**Exercise: net spin moment per atom and surface energy of films with (100) faces**

The table lists 6 films with (100) faces together with their net spin moment per atom and surface energy. All values were calculated with PBE in GPAW.

```
crystal,crystal structure,film,net moment per atom (μB),surface energy (J/m²)
NbCr3C4(100),C2/m,9.6 Å,0.50,2.360
CoCu(100),C2/m,12.3 Å,0.81,1.528
MoO2(100),P4_2/mnm,9.3 Å,0.65,1.168
PtRuO4(100),Cmmm,9.7 Å,0.05,1.100
CeAsS(100),P4/nmm,5.9 Å,0.11,1.026
CrGeTe2(100),Pnnm,6.8 Å,1.00,0.300
```

We look for a trend between the net spin moment per atom and the surface energy. This table shows none. The highest surface energy in the table belongs to NbCr3C4(100), at 2.360 J/m². The lowest belongs to CrGeTe2(100), at 0.300 J/m².